Listed here are 9 films with (110) faces with their surface energy and mean nearest-neighbour distance. The values were calculated with SevenNet-l3i5, using SevenNet.

| crystal | crystal structure | film | surface energy (J/m²) | mean nearest-neighbour distance (Å) |
|---|---|---|---|---|
| Ni3Cu2(110) | I4/mmm | 7.0 Å | 1.85 | 2.48 |
| Al2NiRh(110) | P4/mmm | 6.2 Å | 1.59 | 2.51 |
| TiAl(110) | P4/mmm | 12.0 Å | 1.52 | 2.82 |
| Fe3Si(110) | Fm-3m | 7.9 Å | 1.41 | 2.40 |
| NiCu2(110) | fluorite | 11.3 Å | 1.22 | 2.37 |
| AlPt(110) | CsCl type | 4.3 Å | 0.95 | 2.55 |
| ZnO(110) | zinc blende | 8.2 Å | 0.89 | 1.95 |
| AlSb(110) | zinc blende | 8.8 Å | 0.48 | 2.66 |
| CuI(110) | zinc blende | 14.8 Å | 0.10 | 2.58 |

The mean nearest-neighbour distance and the surface energy show no clear relation in this table. With a mean nearest-neighbour distance of 2.55 Å, AlPt(110) nearly matches CuI(110) (2.58 Å). Its surface energy of 0.95 J/m², however, is clearly different from the 0.10 J/m² of CuI(110). Of the crystals listed, TiAl(110) has the largest mean nearest-neighbour distance, at 2.82 Å, and ZnO(110) the smallest, at 1.95 Å.